# A table of electron affinity and energy above the bulk for sheets that contain selenium

The table below lists the electron affinity and energy above the bulk of 11 sheets that contain selenium, calculated with r2SCAN+rVV10 in the unnamed plane-wave code.

| crystal | form | electron affinity (eV) | energy above the bulk (J/m²) |
|---|---|---|---|
| In2SeS | single layer | 4.3 | 0.24 |
| WMoSe4 | single layer | 3.9 | 0.36 |
| MoSeS | single layer | 4.2 | 0.35 |
| Ga3SeS2 | 2 layers | 3.7 | 0.26 |
| Ag2WSe4 | 2 layers | 4.1 | 0.33 |
| BiSb5Te6Se3 | single layer | 4.3 | 0.30 |
| PbSeO3 | 3 layers | 2.5 | 0.96 |
| HfSe2 | single layer | 4.9 | 0.30 |
| HfTi2Se6 | 2 layers | 5.4 | 0.35 |
| AgBiP2Se6 | 2 layers | 4.0 | 0.28 |
| SnSeS | single layer | 5.3 | 0.27 |

The highest energy above the bulk in the table belongs to PbSeO3 (0.96 J/m²), the lowest to In2SeS (0.24 J/m²). There is no clear tendency between energy above the bulk and electron affinity among these crystals.